### Surface energy and mean nearest-neighbour distance of films that contain cadmium

The surface energy and mean nearest-neighbour distance shown for the following 12 films that contain cadmium were obtained by calculation, with PET-OMat-S as the method and UPET 0.3.1 as the code.

| crystal | crystal structure | film | surface energy (J/m²) | mean nearest-neighbour distance (Å) |
|---|---|---|---|---|
| MgCdS2(11-20) | P3m1 | 4.1 Å | 0.361 | 2.4120 |
| Cd2TeSe(11-20) | R3m | 6.7 Å | 0.226 | 2.6872 |
| Ti2Cd(110) | I4/mmm | 10.1 Å | 1.528 | 2.8174 |
| Zr3Cd(111) | Cu3Au type | 7.6 Å | 1.449 | 3.0836 |
| Mn3CdTe4(10-10) | P-3m1 | 3.7 Å | 0.347 | 2.8143 |
| CdSb(001) | Pbca | 4.4 Å | 0.246 | 2.7817 |
| CdPb4Te4S(11-20) | R3m | 4.4 Å | 0.109 | 2.9049 |
| ZnCdO2(11-20) | R3m | 3.4 Å | 0.525 | 1.9172 |
| MgCd4Se5(11-20) | R3m | 6.5 Å | 0.322 | 2.6086 |
| Cd4Te2SeS(11-20) | R3m | 6.6 Å | 0.222 | 2.6641 |
| HgCdTe2(110) | Pmc2_1 | 8.0 Å | 0.119 | 2.7997 |
| Cd2Ni3Sn2(110) | C2/m | 3.9 Å | 0.988 | 2.5069 |

Of all entries, ZnCdO2(11-20) shows the smallest mean nearest-neighbour distance, 1.9172 Å, while Zr3Cd(111) shows the largest, 3.0836 Å. There is no clear connection between the surface energy and the mean nearest-neighbour distance of these crystals.